The table lists the formation energy and mean nearest-neighbour distance of 13 crystals of space group P31m, as calculated with LAK in VASP. The mean atomic mass is derived from the formula of each crystal rather than calculated.

| crystal | mean atomic mass (u) | formation energy (eV/atom) | mean nearest-neighbour distance (Å) |
|---|---|---|---|
| In6AsN5 | 69.5 | -0.148 | 2.2292 |
| Li2Al3AgTe6 | 80.7 | -0.468 | 2.7997 |
| AlGa2B3N6 | 23.6 | -0.706 | 1.6581 |
| Al6P5N | 27.6 | -0.798 | 2.1828 |
| ScAl2In3N6 | 44.0 | -0.855 | 1.9977 |
| Al2GaB3N6 | 20.0 | -0.884 | 1.6530 |
| Al2Ga3InN6 | 38.5 | -0.908 | 1.9437 |
| ScAl2B3N6 | 17.9 | -0.952 | 1.6624 |
| ScAl2Ga3N6 | 32.7 | -1.174 | 1.9386 |
| Al6AsN5 | 25.6 | -1.238 | 1.9432 |
| Y3Al2InN6 | 43.3 | -1.256 | 2.0359 |
| Sc6AsN5 | 34.6 | -1.715 | 2.1559 |
| Li3Al2GaO6 | 20.0 | -2.532 | 1.7873 |

For Li2Al3AgTe6, a mean nearest-neighbour distance of 2.7997 Å is calculated, which is the largest in the table. The smallest mean nearest-neighbour distance is that of Al2GaB3N6, 1.6530 Å. When the crystals are compared by mean atomic mass, those with the higher values are mostly found to have a larger mean nearest-neighbour distance too. ScAl2In3N6 and Al6P5N go against this. Although the mean atomic mass of ScAl2In3N6 (44.0 u) is higher than that of Al6P5N (27.6 u), a smaller mean nearest-neighbour distance is obtained for ScAl2In3N6: 1.9977 Å against 2.1828 Å.